Using Quantum ESPRESSO 7.5 at the PBEsol level, we have calculated the distance to the site's neighbours, density of states near the Fermi level and change in volume per atom of 11 point defects in crystals that contain aluminium. The results are collected in the table below.

```
crystal     crystal structure                      defect  mean distance to neighbours (Å)  DOS within 0.4 eV of the Fermi level (states/eV per atom)  change in volume (%)
CaAl2             cubic Laves                    12.5% Zr                             3.24                                                      0.457                −2.781
AlRu                CsCl type  Si-doped, cell of 32 atoms                             2.52                                                      0.694                −0.561
TiTa7Al2C6               P3m1                     16.7% N                             2.17                                                      0.332                −0.354
ZrAl3              Cu3Au type  Hf-doped, cell of 32 atoms                             2.87                                                      0.426                −0.136
Al4CoNi3                 R-3m  Cu-doped, cell of 32 atoms                             2.51                                                      0.473                 0.783
Zr2AlC               P6_3/mmc  Cl-doped, cell of 32 atoms                             2.43                                                      0.411                 0.950
Al3Cu2                  P-3m1  Au-doped, cell of 30 atoms                             2.69                                                      0.266                 1.540
Sc3Al                P6_3/mmc                     8.33% Y                             3.14                                                      1.294                 2.124
Al2NiPt                Pmn2_1                      25% Ga                             2.72                                                      0.333                 3.752
Al4Ni3                   R-3m                    16.7% Au                             2.75                                                      0.514                 4.795
AlAg4                    R-3m                      25% In                             2.99                                                      0.292                 9.244
```

The highest density of states near the Fermi level in the table belongs to Sc3Al with 8.33% Y (1.294 states/eV per atom), and the lowest to Au-doped Al3Cu2 (0.266 states/eV per atom). For the crystals listed, knowledge of the density of states near the Fermi level gives little indication of the distance to the site's neighbours. For TiTa7Al2C6 with 16.7% N and Al2NiPt with 25% Ga, the density of states near the Fermi level differs only slightly (0.332 states/eV per atom versus 0.333 states/eV per atom), while the distance to the site's neighbours differs clearly (2.17 Å versus 2.72 Å).